Density of states near the Fermi level and surface energy computed for a set of films with (10-10) faces

We ran LDA calculations in GPAW on 6 films with (10-10) faces and collected their density of states near the Fermi level and surface energy in the table below.

```
crystal	crystal structure	film	DOS within 0.2 eV of the Fermi level (states/eV per atom)	surface energy (J/m²)
CuSn(10-10)	NiAs type	14.1 Å	0.42	1.056
NiCu(10-10)	R-3m	3.5 Å	1.42	2.540
Nb2GaC(10-10)	P6_3/mmc	13.4 Å	0.53	3.164
ZrTiN2(10-10)	R-3m	4.5 Å	0.54	3.220
YSc2N3(10-10)	P-3m1	11.2 Å	0.30	3.316
WMo2(10-10)	CdI2 type	7.6 Å	0.88	3.569
```

Knowing the density of states near the Fermi level of a crystal here does not tell you much about its surface energy. The surface energy ranges from 1.056 J/m² for CuSn(10-10) up to 3.569 J/m² for WMo2(10-10).